# Computed band gaps for a set of crystals of space group P2_1/m

This table gives calculated band gaps for 9 crystals of space group P2_1/m. The method is r2SCAN, and the program is GPAW 26.7.0. No calculation enters the mean atomic mass, which is fixed by the formula of each crystal.

```
crystal     band gap (eV)  mean atomic mass (u)
Si2GeN4               4.3                  26.4
Si2SnN4               2.7                  33.0
Si2PbN4               1.3                  45.6
TaNbS5                1.2                  62.0
YInN2                 1.1                  57.9
Nb4CN                 0.0                  66.3
TiTaNb2Re4            0.0                 144.9
Ni2SiGe               0.0                  54.5
MnWB4                 0.0                  47.0
```

In general, the band gap is smaller where the mean atomic mass is higher, though not in every case. TaNbS5 and MnWB4 go against the tendency. With 62.0 u against 47.0 u, the mean atomic mass of TaNbS5 is higher, while its band gap, 1.2 eV, is larger than that of MnWB4, 0.0 eV.